Listed in this table are 11 crystals of two elements, together with their density of states near the Fermi level, degree of spin polarisation near the Fermi level and net spin moment per atom. All values were calculated with r2SCAN using GPAW 26.7.0.

| crystal | DOS within 0.2 eV of the Fermi level (states/eV per atom) | degree of spin polarisation (%) | net moment per atom (μB) |
|---|---|---|---|
| NiAg9 (P-6m2) | 0.40 | 26.5 | 0.1 |
| TiHg (P4/nmm) | 0.71 | 50.7 | 0.3 |
| CoSb (P6/mmm) | 0.51 | 5.7 | 0.3 |
| AlCo (Pnma) | 0.81 | 61.1 | 0.4 |
| TiCo (CsCl type) | 0.58 | 65.9 | 0.4 |
| AlCo (WC type) | 0.48 | 42.7 | 0.5 |
| MnSi2 (fluorite) | 0.46 | 37.2 | 0.7 |
| MnNi3 (P-6m2) | 0.90 | 65.6 | 1.5 |
| CoRu (CsCl type) | 0.74 | 47.4 | 2.1 |
| MnCo3 (P-6m2) | 0.86 | 65.3 | 2.2 |
| Fe9Ni (P-6m2) | 1.04 | 74.3 | 2.5 |

At the upper end of the range in net spin moment per atom stands Fe9Ni, with 2.5 μB. At the lower end stands NiAg9, with 0.1 μB. Crystals with a larger net spin moment per atom tend, on the whole, to have a higher density of states near the Fermi level as well. An exception is found in MnSi2 and TiHg. The net spin moment per atom of MnSi2 is larger (0.7 μB against 0.3 μB), but its density of states near the Fermi level, at 0.46 states/eV per atom, is lower than that of TiHg, at 0.71 states/eV per atom.